Entropy at 298 K and Young's modulus in crystals that contain aluminium, calculated values

This entry gives entropy at 298 K and Young's modulus for 10 crystals that contain aluminium. The values come from PET-OMAD-S calculations in UPET 0.3.1.

| crystal | structure | entropy at 298 K (J/(K·mol of atoms)) | Young's modulus (GPa) |
|---|---|---|---|
| AlN | rock salt | 10.42 | 514 |
| Al5BN6 | P31m | 9.63 | 336 |
| AlRu2Mo | Heusler | 28.81 | 237 |
| Al2CuIr | P4/mmm | 29.17 | 189 |
| TiAlCu | I4mm | 27.98 | 151 |
| ScAl | CsCl type | 26.45 | 110 |
| GaAl3As4 | I-42m | 29.78 | 93 |
| AlCuS2 | I-42d | 27.15 | 88 |
| TiAlAu2 | Heusler | 42.87 | 79 |
| Al3GaSb4 | P-43m | 34.21 | 71 |

The highest Young's modulus is that of AlN, at 514 GPa. The lowest Young's modulus is that of Al3GaSb4, at 71 GPa. There is a tendency here. Crystals with a higher Young's modulus usually have a lower entropy at 298 K. Compare AlRu2Mo with ScAl. AlRu2Mo has the higher Young's modulus (237 GPa against 110 GPa), but its entropy at 298 K is higher (28.81 J/(K·mol of atoms) against 26.45 J/(K·mol of atoms)).